The table below contains 9 crystals that contain bismuth, together with their volume per atom and density of states near the Fermi level as calculated in VASP with PBEsol. The mean atomic mass is not a result of the calculations, but follows directly from the formula.

```
crystal            volume per atom (Å³)  mean atomic mass (u)  DOS within 0.2 eV of the Fermi level (states/eV per atom)
Bi2P2Se3 (R-3m)                  22.913                   102                                                      0.270
ZnPd2Bi (Heusler)                17.186                   122                                                      0.285
TiAlBi2O6 (Amm2)                 11.837                    59                                                      0.365
Ba2Bi3 (Immm)                    37.826                   180                                                      0.446
NaBi3 (P6_3/mmc)                 29.259                   162                                                      0.469
YInPt2Bi (P4/nmm)                22.889                   161                                                      0.567
Bi2SbCl (R-3m)                   28.128                   144                                                      0.632
BiTe3 (R3m)                      31.482                   148                                                      0.692
HoBi (rock salt)                 30.684                   187                                                      8.919
```

- The table shows a tendency for the volume per atom to be larger in crystals whose mean atomic mass is higher.
- One exception concerns NaBi3 and BiTe3. The mean atomic mass is higher for NaBi3 (162 u) than for BiTe3 (148 u), while the volume per atom of NaBi3, at 29.259 Å³, is smaller than that of BiTe3, at 31.482 Å³.
- The tendency is also not followed by YInPt2Bi relative to Bi2SbCl. At 161 u, the mean atomic mass of YInPt2Bi is higher than that of Bi2SbCl (144 u), whereas the volume per atom of YInPt2Bi, at 22.889 Å³, is smaller than that of Bi2SbCl, at 28.128 Å³.
- Of all crystals listed, Ba2Bi3 has the largest volume per atom (37.826 Å³), while TiAlBi2O6 has the smallest (11.837 Å³).